**Work function, mean nearest-neighbour distance and surface energy for a set of films with (001) faces**

The table lists 10 films with (001) faces with their work function, mean nearest-neighbour distance and surface energy, all calculated with PBE in Quantum ESPRESSO.

| crystal | crystal structure | film | work function (eV) | mean nearest-neighbour distance (Å) | surface energy (J/m²) |
|---|---|---|---|---|---|
| FeMo2(001) | Fmmm | 19.3 Å | 4.93 | 2.5986 | 2.941 |
| LaAs(001) | rock salt | 9.3 Å | 3.67 | 3.0430 | 0.560 |
| CuF2(001) | P2_1/c | 7.0 Å | 7.24 | 1.8815 | 0.515 |
| ZrC(001) | rock salt | 9.4 Å | 3.90 | 2.3030 | 1.616 |
| Al12W(001) | Im-3 | 11.4 Å | 4.05 | 2.7049 | 1.192 |
| Nb(001) | bcc | 16.5 Å | 3.58 | 2.8112 | 2.330 |
| ZrTi2N3(001) | Immm | 18.6 Å | 3.35 | 2.1209 | 2.736 |
| Ni2Ge(001) | Pnma | 14.6 Å | 4.48 | 2.3919 | 1.549 |
| ScHf4N5(001) | I4/m | 6.8 Å | 2.22 | 2.2034 | 1.436 |
| Zr3CN2(001) | Immm | 9.9 Å | 2.59 | 2.2376 | 2.361 |

No crystal here has a work function above that of CuF2(001), which is 7.24 eV, and none has one below that of ScHf4N5(001), which is 2.22 eV. Knowing the surface energy of a crystal in this set says little about its work function.